Formation energy and volume per atom of crystals of space group P-3m1

Let me start with what is in the table: 9 crystals of space group P-3m1 and their formation energy and volume per atom, each value from a CP2K 2026.2 calculation with PBE+D3.

| crystal | formation energy (eV/atom) | volume per atom (Å³) |
|---|---|---|
| GeSnSe4 | -0.220 | 24.61 |
| BiTe | -0.235 | 34.83 |
| Ag2AuCl3 | -0.303 | 21.14 |
| In2SeS | -0.592 | 28.52 |
| GaInS2 | -0.663 | 24.39 |
| LiGaSe2 | -0.815 | 19.21 |
| LiGaS2 | -1.032 | 16.31 |
| Li2AuCl3 | -1.231 | 18.30 |
| Li2GaInO4 | -1.729 | 12.45 |

Of all the crystals here, BiTe gives the largest volume per atom, 34.83 Å³, and Li2GaInO4 the smallest volume per atom, 12.45 Å³. There's a trend here: go to a larger volume per atom and the formation energy tends to be higher too. Not every pair fits. With 34.83 Å³, BiTe has a larger volume per atom than GeSnSe4 (24.61 Å³), and still its formation energy of -0.235 eV/atom is lower than that of GeSnSe4, -0.220 eV/atom. The 4 crystals that contain lithium have a mean volume per atom of 16.57 Å³, and the rest a mean of 26.70 Å³.